In the following table I have gathered the surface energy and band gap of 9 films with (010) faces, which were obtained from r2SCAN calculations carried out in GPAW 26.7.0.

| crystal | crystal structure | film | surface energy (J/m²) | band gap (eV) |
|---|---|---|---|---|
| PbF2(010) | Pnma | 5.8 Å | 0.4 | 4.8 |
| GaAlAs2(010) | Cm | 8.0 Å | 0.7 | 1.9 |
| In3AsP2(010) | Imm2 | 18.9 Å | 0.7 | 1.0 |
| PdPtSi2(010) | Pmn2_1 | 5.5 Å | 1.6 | 0.0 |
| ZrHfN2(010) | Pmmn | 4.5 Å | 1.6 | 0.0 |
| Ca2Ge(010) | Pnma | 4.8 Å | 0.6 | 0.0 |
| NiGe(010) | Pnma | 3.4 Å | 1.4 | 0.0 |
| ZrNb2CN2(010) | Immm | 9.0 Å | 1.5 | 0.0 |
| Ti3MoN2(010) | Imm2 | 4.1 Å | 1.9 | 0.0 |

In most cases, the crystals with a higher surface energy are the ones whose band gap is smaller, so the two properties tend to change in opposite directions. When GaAlAs2(010) and Ca2Ge(010) are compared, the tendency is reversed: GaAlAs2(010) has the higher surface energy, 0.7 J/m² against 0.6 J/m², yet its band gap is larger, 1.9 eV against 0.0 eV. The surface energy ranges from 0.4 J/m² for PbF2(010), which has the lowest surface energy, up to 1.9 J/m² for Ti3MoN2(010), which has the highest surface energy.